Here we compare lattice parameter a and band gap for 11 crystals of space group R-3c. The values come from calculations with PBEsol+D3, run in SIESTA.

| crystal | a (Å) | band gap (eV) |
|---|---|---|
| CaCO3 | 4.98 | 5.0 |
| KBiO3 | 6.02 | 0.2 |
| BaCO3 | 5.37 | 4.5 |
| In2O3 | 5.55 | 1.0 |
| LiBiO3 | 5.46 | 0.4 |
| MgCO3 | 4.66 | 4.9 |
| Lu2S3 | 6.65 | 2.1 |
| Al2O3 | 4.78 | 6.0 |
| LaAlS3 | 6.75 | 1.3 |
| SrCO3 | 5.17 | 4.8 |
| LaAlO3 | 5.34 | 3.8 |

Band gap and lattice parameter a tend to move in opposite directions. Where the band gap is larger, the lattice parameter a is mostly smaller. One exception is Lu2S3 compared with LiBiO3. The band gap of Lu2S3 is larger (2.1 eV against 0.4 eV). Its lattice parameter a, 6.65 Å, is still larger than the 5.46 Å of LiBiO3. Replace one element by the next one down its group: MgCO3 4.66 Å, CaCO3 4.98 Å, SrCO3 5.17 Å, BaCO3 5.37 Å. Each step raises the lattice parameter a. Group the crystals by whether they contain carbon. There are 4 that do, with a mean lattice parameter a of 5.04 Å. The others have a mean of 5.79 Å. Lattice parameter a spans from 4.66 Å for MgCO3 to 6.75 Å for LaAlS3. So LaAlS3 has the largest lattice parameter a and MgCO3 the smallest lattice parameter a.